Table of Fermi velocities for crystals of three elements

This table collects calculated Fermi velocities for 14 crystals of three elements, obtained with rSCAN in VASP. Before these calculations, the structures were relaxed with LDA. Unlike the other columns, the mean atomic mass is not calculated but taken from the formula.

```
crystal,structure,mean atomic mass (u),mean Fermi velocity (×10⁵ m/s)
SnPbBi2,P-6m2,186.0,7.356
InNiPt2,C2/m,140.9,4.300
CdNiPt2,C2/m,140.3,3.417
SnPbAs2,P-6m2,118.9,7.430
SnPbP2,P-6m2,97.0,7.410
TaNbP2,P3m1,84.0,2.249
CsCeO2,P4/mmm,76.3,1.313
TaNbN2,P3m1,75.5,3.500
TaNbC2,R-3m,74.5,8.075
Ni2CuRh,Cmmm,71.0,3.044
MnGa2Co,Heusler,63.3,5.725
MnGa2Ni,Heusler,63.3,4.450
MnCrGa2,Heusler,61.6,4.193
CoNi2Cu,Cmmm,60.0,3.426
```

Among these crystals, the Fermi velocity is highest for TaNbC2 (8.075 ×10⁵ m/s) and lowest for CsCeO2 (1.313 ×10⁵ m/s). The Fermi velocity and the mean atomic mass appear unrelated across these crystals. A similar Fermi velocity does not imply a similar mean atomic mass: CdNiPt2 and CoNi2Cu have Fermi velocities of 3.417 ×10⁵ m/s and 3.426 ×10⁵ m/s but mean atomic masses of 140.3 u and 60.0 u.